# Results for crystals of four elements: maximum zone-centre phonon frequency without LO shift and minimum optical phonon frequency

Here we have 9 crystals of four elements. Their maximum zone-centre phonon frequency without LO shift and minimum optical phonon frequency were computed with r2SCAN, using the unnamed plane-wave code. The formula alone gives the mean atomic mass, so that column does not depend on the calculations.

```
crystal             max. phonon at Γ, no LO shift (cm⁻¹)  mean atomic mass (u)  min. optical phonon at Γ (cm⁻¹)
MgZn2WO6 (I4/m)                                    996.3                 43.49                           -280.6
Sr3MgNb2O9 (P-3m1)                                 853.5                 41.13                            -39.9
TaNbV2C4 (P4/mmm)                                  750.1                 52.97                            126.9
SrTi2SnO6 (Amm2)                                   729.2                 39.81                            -66.8
Ba2MgTeO6 (Fm-3m)                                  718.0                 52.26                            127.1
TiNbMoC2 (R3m)                                     627.4                 52.15                            146.0
AlInBAs3 (Cm)                                      595.6                 62.90                             71.7
Al3GaInSb5 (R3m)                                   327.4                 87.43                             32.0
NaZn2AlTe4 (I-42m)                                 312.0                 86.39                             43.1
```

The highest maximum zone-centre phonon frequency without LO shift in the table belongs to MgZn2WO6 (996.3 cm⁻¹), the lowest to NaZn2AlTe4 (312.0 cm⁻¹). The maximum zone-centre phonon frequency without LO shift and the mean atomic mass tend to move in opposite directions: where the maximum zone-centre phonon frequency without LO shift is higher, the mean atomic mass is mostly lower. The tendency does not hold for MgZn2WO6 and SrTi2SnO6. The maximum zone-centre phonon frequency without LO shift is 996.3 cm⁻¹ for MgZn2WO6 and 729.2 cm⁻¹ for SrTi2SnO6, while the mean atomic mass is 43.49 u and 39.81 u respectively, so the mean atomic mass of MgZn2WO6 is higher. The same thing happens with TaNbV2C4 and TiNbMoC2. Here TaNbV2C4 has the higher maximum zone-centre phonon frequency without LO shift, 750.1 cm⁻¹ against 627.4 cm⁻¹, yet its mean atomic mass is higher: 52.97 u for TaNbV2C4 and 52.15 u for TiNbMoC2.

In the table, a negative frequency marks an imaginary one. An imaginary frequency means the structure is not stable in this form. Keep in mind that some of these crystals exist only on paper, and calculations like these cannot show whether all of them can be made.